# The mean nearest-neighbour distance and minimum direct gap of crystals of space group R3m

Listed below are 7 crystals of space group R3m together with their mean nearest-neighbour distance and minimum direct gap, as calculated in VASP 6.6.1 at the optPBE-vdW level. The mean atomic mass is simply read off from the formula of each crystal, not obtained from the calculations.

```
crystal,mean nearest-neighbour distance (Å),mean atomic mass (u),minimum direct gap (eV)
ScGe2BiTe5,2.9273,115.24,0.6
Sb2TeSe2,2.9567,105.81,0.4
MoSe2,2.5590,84.63,1.4
Sc2TeSe2,2.7626,75.09,1.1
MgCdSe2,2.6290,73.66,1.1
InGaZnO4,2.0139,44.85,1.1
CSO,1.3058,20.02,4.8
```

- The mean nearest-neighbour distance ranges from 1.3058 Å for CSO up to 2.9567 Å for Sb2TeSe2.
- The minimum direct gap and the mean nearest-neighbour distance tend to move in opposite directions: a larger minimum direct gap mostly goes with a smaller mean nearest-neighbour distance.
- The trend does not hold for MoSe2 and InGaZnO4. Although the minimum direct gap of MoSe2 is larger (1.4 eV against 1.1 eV), its mean nearest-neighbour distance of 2.5590 Å is larger than the 2.0139 Å of InGaZnO4.